# Fermi velocity and lattice parameter a: calculated values for crystals of space group P6/mmm that contain phosphorus

For 6 crystals of space group P6/mmm that contain phosphorus, the Fermi velocity and lattice parameter a were calculated with PBEsol in the unnamed plane-wave code. The results are listed in the table below.

| crystal | mean Fermi velocity (×10⁵ m/s) | a (Å) |
|---|---|---|
| TiP2 | 5.136 | 4.08 |
| NbP2 | 6.393 | 4.12 |
| ZrP2 | 7.112 | 4.07 |
| TaP2 | 7.131 | 4.13 |
| ScP2 | 8.129 | 4.03 |
| AlP2 | 12.501 | 4.12 |

The table shows no clear relation between lattice parameter a and Fermi velocity. Of the crystals listed, TaP2 has the largest lattice parameter a, 4.13 Å, and ScP2 has the smallest, 4.03 Å.